## Comparing crystals that contain indium by effective hole mass, shear modulus and Poisson's ratio

In this example, the unnamed code and HSE06 were used to calculate the effective hole mass, shear modulus and Poisson's ratio for 8 crystals that contain indium, and the results are collected in the table below.

| crystal | hole mass (mₑ) | shear modulus (GPa) | Poisson's ratio |
|---|---|---|---|
| YInCO (P6_3mc) | 0.52 | 77.5 | 0.264 |
| Al5InP6 (C222) | 0.34 | 47.9 | 0.267 |
| InCuO2 (R-3m) | 2.42 | 41.0 | 0.365 |
| InMoO4 (Cmmm) | 1.41 | 91.7 | 0.312 |
| KInSe2 (R-3m) | 0.54 | 20.8 | 0.279 |
| Al5InAs6 (C222) | 0.24 | 41.4 | 0.260 |
| TaNbIn2O8 (P2) | 1.87 | 74.0 | 0.327 |
| InSb2BrO4 (P4/mmm) | 0.72 | 40.8 | 0.289 |

A quick scan shows that the effective hole mass ranges from 0.24 mₑ for Al5InAs6 up to 2.42 mₑ for InCuO2. As a general pattern, the effective hole mass tends to be larger where the Poisson's ratio is higher. Some crystals may not follow it. Not every pair follows it. Compare Al5InP6 and YInCO: the Poisson's ratio of Al5InP6 is 0.267, that of YInCO is 0.264, but for the effective hole mass we find 0.34 mₑ for Al5InP6 and 0.52 mₑ for YInCO, so the effective hole mass of Al5InP6 is smaller. On average, the effective hole mass is 1.39 mₑ for the 5 crystals that contain oxygen and 0.37 mₑ for the remaining ones.